The following table gathers 14 crystals with the Heusler structure. For each of them, the density of states near the Fermi level, Poisson's ratio, volume per atom and elastic constant C44 were obtained by calculation with PBEsol in VASP.

| crystal | DOS within 0.2 eV of the Fermi level (states/eV per atom) | Poisson's ratio | volume per atom (Å³) | C44 (GPa) |
|---|---|---|---|---|
| VGaNi2 | 0.90 | 0.41 | 11.722 | 119 |
| ScInAu2 | 0.45 | 0.39 | 18.681 | 60 |
| ScAlPd2 | 0.47 | 0.37 | 15.676 | 58 |
| NaLi2Pb | 0.42 | 0.22 | 20.936 | 24 |
| NbGaNi2 | 0.60 | 0.40 | 12.884 | 88 |
| Li2InPb | 0.33 | 0.30 | 20.117 | 28 |
| TiNi2Sn | 0.65 | 0.39 | 13.760 | 79 |
| TaGaNi2 | 0.54 | 0.40 | 12.877 | 93 |
| HfAlAu2 | 0.31 | 0.42 | 17.418 | 43 |
| Sc2AgAu | 0.79 | 0.34 | 19.075 | 53 |
| Ca2LiIn | 0.55 | 0.21 | 27.729 | 31 |
| ScAlNi2 | 0.58 | 0.31 | 13.398 | 79 |
| ZrCdAg2 | 0.38 | 0.36 | 18.440 | 75 |
| ZrNi2Sn | 0.57 | 0.36 | 15.106 | 76 |

On the whole, the volume per atom is smaller where the elastic constant C44 is higher. This is a tendency, not a strict law. The tendency does not hold for ScInAu2 and HfAlAu2. Here the crystal with the higher elastic constant C44, ScInAu2 (60 GPa against 43 GPa), has the larger volume per atom: 18.681 Å³ against 17.418 Å³. The highest elastic constant C44 in the table belongs to VGaNi2 (119 GPa), the lowest to NaLi2Pb (24 GPa).